For 6 crystals that contain sulfur, band gap and effective hole mass were calculated with PBEsol, using GPAW 26.7.0. The results are tabulated below. All structures were relaxed with LDA before these calculations. The mass column is derived from the formula alone.

| crystal | band gap (eV) | hole mass (mₑ) | mean atomic mass (u) |
|---|---|---|---|
| Ge4SN4O (Cm) | 2.7 | 2.08 | 39.5 |
| Be3CdSe3S (R3m) | 2.7 | 0.47 | 51.1 |
| K2SnBiAsS6 (P3) | 1.4 | 0.82 | 61.2 |
| K2PtSeS (Pmmm) | 0.9 | 1.32 | 76.9 |
| Lu2ScGaS6 (P-6m2) | 0.7 | 0.29 | 65.7 |
| Zn3TeS2 (P3m1) | 0.3 | 0.23 | 64.6 |

At the top of the effective hole mass range is Ge4SN4O with 2.08 mₑ. At the bottom is Zn3TeS2 with 0.23 mₑ. A larger effective hole mass generally goes with a larger band gap, though not in every case. Compare K2PtSeS and Be3CdSe3S: effective hole mass is 1.32 mₑ and 0.47 mₑ, band gap is 0.9 eV and 2.7 eV. So K2PtSeS has the larger effective hole mass but the smaller band gap.

As usual for PBEsol, the band gaps here are likely smaller than measured ones. These calculations do not show whether every one of these crystals can be made. Some exist only on paper.